For 14 films that contain selenium, the ionisation energy, band gap and electron affinity listed here were calculated with rev-vdW-DF2, using CP2K. The crystal structures had been relaxed with PBEsol before these calculations.

```
crystal	crystal structure	film	ionisation energy (eV)	band gap (eV)	electron affinity (eV)
GeSnSb2Te3Se2(010)	Cm	11.8 Å	4.67	0.6	4.08
ScCuSe2(110)	I-42d	6.0 Å	5.50	1.2	4.32
PdSeS(010)	Pca2_1	5.9 Å	5.39	0.8	4.54
MgScSe2I(100)	I-4m2	8.5 Å	5.28	0.7	4.53
ZnCd2SeS2(100)	I-4m2	4.1 Å	5.73	1.9	3.80
ZnSe(10-10)	wurtzite	3.4 Å	5.78	2.2	3.60
GaCuSe2(110)	I-42d	4.0 Å	5.66	1.8	3.88
Cd5TeSe2S2(100)	Imm2	6.4 Å	5.74	1.6	4.16
TaInSe2S2(001)	P2_1/c	12.7 Å	5.93	0.3	5.66
Cd2SeS(11-20)	R3m	8.4 Å	5.96	1.5	4.46
Pb3SeS2(11-20)	P-3m1	4.2 Å	4.75	1.6	3.18
Ga2SeS2(010)	Cc	9.8 Å	6.08	1.4	4.67
LiBiTeSe(100)	Pmn2_1	8.9 Å	5.00	0.7	4.33
CdHgTeSe(11-20)	R3m	8.9 Å	5.31	0.8	4.52
```

At the top of the range in electron affinity stands TaInSe2S2(001) with 5.66 eV, while Pb3SeS2(11-20), with 3.18 eV, sits at the bottom. Crystals with a larger band gap mostly have a smaller electron affinity. One exception is Ga2SeS2(010): its band gap is larger than that of GeSnSb2Te3Se2(010) (1.4 eV against 0.6 eV), yet its electron affinity, 4.67 eV, is larger than that of GeSnSb2Te3Se2(010), 4.08 eV.